### Computed maximum atomic spin moment and band gap across sheets that contain nickel

This table collects calculated maximum atomic spin moment and band gap for 13 sheets that contain nickel, obtained with PBE+D3(BJ) in GPAW 26.7.0.

| crystal | form | max. spin moment of an atom (μB) | band gap (eV) |
|---|---|---|---|
| Ni2PBr2Cl | 2 layers | 0.809 | 0.0 |
| CaNiPI | 3 layers | 0.313 | 0.0 |
| NiPS3 | 2 layers | 1.239 | 0.0 |
| CrNiO4 | single layer | 1.813 | 0.0 |
| Ni3CuI8 | 2 layers | 1.202 | 0.0 |
| Ni2CuI6 | single layer | 1.164 | 0.0 |
| NiPSeS2 | 2 layers | 1.182 | 0.0 |
| NiICl | single layer | 1.367 | 0.2 |
| NiI2 | single layer | 1.275 | 0.3 |
| NiBrCl | 2 layers | 1.442 | 0.5 |
| NiBr2 | turned 180°, Br over a deeper Br | 1.407 | 0.7 |
| NiCl2 | 2 layers | 1.480 | 1.1 |
| TiNiCl6 | single layer | 1.452 | 1.3 |

Crystals with a larger maximum atomic spin moment mostly have a larger band gap as well, though not without exception. The tendency does not hold for CrNiO4 and NiI2. With 1.813 μB against 1.275 μB, CrNiO4 leads in maximum atomic spin moment, while its band gap of 0.0 eV is smaller than the 0.3 eV of NiI2. Of all entries, CrNiO4 has the largest maximum atomic spin moment, 1.813 μB, and CaNiPI the smallest, 0.313 μB. The 4 crystals that contain phosphorus have a mean maximum atomic spin moment of 0.886 μB, the others a mean of 1.400 μB. NiBrCl and TiNiCl6 have nearly the same maximum atomic spin moment, 1.442 μB and 1.452 μB, but clearly different band gap: 0.5 eV against 1.3 eV.